The following table collects the formation energy, lattice parameter a and density for 6 crystals of space group P-4m2. Every entry comes from a calculation with N12 in VASP 6.6.1.

<table>
<tr><th>crystal</th><th>formation energy (eV/atom)</th><th>a (Å)</th><th>density (g/cm³)</th></tr>
<tr><td>KIn3P2Te2</td><td>-0.31</td><td>4.290</td><td>4.4</td></tr>
<tr><td>NaIn3P2Te2</td><td>-0.30</td><td>4.275</td><td>4.6</td></tr>
<tr><td>LiIn3P2Te2</td><td>-0.33</td><td>4.260</td><td>4.9</td></tr>
<tr><td>In3AgP2Te2</td><td>-0.17</td><td>4.288</td><td>5.5</td></tr>
<tr><td>InCuSe2</td><td>-0.38</td><td>4.110</td><td>5.7</td></tr>
<tr><td>In3AuP2Te2</td><td>-0.15</td><td>4.299</td><td>6.2</td></tr>
</table>

The highest formation energy in the table belongs to In3AuP2Te2 (-0.15 eV/atom). The lowest belongs to InCuSe2 (-0.38 eV/atom). In most rows, the lattice parameter a is larger when the formation energy is higher. This is a tendency rather than a strict rule. Compare NaIn3P2Te2 and KIn3P2Te2. NaIn3P2Te2 has the higher formation energy, -0.30 eV/atom against -0.31 eV/atom. But its lattice parameter a, 4.275 Å, is smaller than the 4.290 Å of KIn3P2Te2.